Volume per atom and density of crystals of four elements from calculation

Here you find 10 crystals of four elements with their volume per atom and density, each calculated with PET-OMat-S in UPET.

```
crystal             volume per atom (Å³)  density (g/cm³)
MnCoPt2B2 (Cm)                    11.041             13.2
NbWCN (P3m1)                      10.950             11.5
MnFeNi5Pt (Amm2)                  11.867             10.5
Zn2FeRu3Ge2 (I4mm)                13.679              9.6
Hf2TiNbO8 (P-4m2)                 10.897              7.9
AlGa2In3N6 (C2/m)                 11.181              7.4
La2ScInO6 (P4/mmm)                14.037              6.3
MgHgTeSe (R3m)                    31.917              5.6
AlInBiSb (R3m)                    35.029              5.6
Li2AlCuAs2 (R3m)                  17.218              4.1
```

Of all entries, AlInBiSb shows the largest volume per atom (35.029 Å³) and Hf2TiNbO8 the smallest (10.897 Å³). The density and the volume per atom mostly move in opposite directions: where the density is higher, the volume per atom is usually smaller. MnCoPt2B2 does not fit this tendency: its density is higher than that of Hf2TiNbO8 (13.2 g/cm³ against 7.9 g/cm³), yet its volume per atom is larger, 11.041 Å³ against 10.897 Å³. Hf2TiNbO8 packs its atoms more tightly, yet MnCoPt2B2 is the denser crystal. This follows from the average atomic mass: 88 u for MnCoPt2B2 against 52 u for Hf2TiNbO8.